**Table of maximum zone-centre phonon frequency without LO shift, lattice parameter a and density for crystals with the rock-salt structure**

This table holds calculated maximum zone-centre phonon frequency without LO shift, lattice parameter a and density for 9 crystals with the rock-salt structure. The method was PET-OMat-S, run in UPET. Mean atomic mass depends only on the formula. It is not a result of the calculations.

| crystal | max. phonon at Γ, no LO shift (cm⁻¹) | mean atomic mass (u) | a (Å) | density (g/cm³) |
|---|---|---|---|---|
| NaCl | 152.8 | 29 | 5.695 | 2.1 |
| KF | 168.2 | 29 | 5.421 | 2.4 |
| LiF | 252.9 | 13 | 4.061 | 2.6 |
| NaF | 225.9 | 21 | 4.695 | 2.7 |
| ScP | 272.1 | 38 | 5.321 | 3.3 |
| LaSb | 108.2 | 130 | 6.549 | 6.2 |
| CoO | 281.3 | 37 | 4.289 | 6.3 |
| NdSe | 176.9 | 112 | 5.981 | 6.9 |
| ErP | 208.4 | 99 | 5.613 | 7.4 |

For ErP, the density is 7.4 g/cm³. No other crystal here reaches that. At the other end stands NaCl, with 2.1 g/cm³. Where the mean atomic mass is higher, the density is mostly higher too.

NaCl and LiF break the tendency. With 29 u, the mean atomic mass of NaCl is higher than the 13 u of LiF. Its density, 2.1 g/cm³, is lower than the 2.6 g/cm³ of LiF. NaCl has the heavier atoms, yet it is the less dense of the two. Its atoms take up more room: 23.09 Å³ per atom against 8.37 Å³ for LiF. That accounts for it, since density is mean atomic mass over volume per atom. LaSb and ErP form another exception. LaSb has the higher mean atomic mass, 130 u against 99 u. Its density is nonetheless lower, 6.2 g/cm³ against 7.4 g/cm³. The heavier atoms belong to LaSb. So does the lower density. More room per atom explains this: 35.11 Å³ for LaSb, 22.11 Å³ for ErP. Density equals mean atomic mass over volume per atom. Of the crystals listed, 3 contain fluorine. Their density averages 2.6 g/cm³, against 5.4 g/cm³ for the others.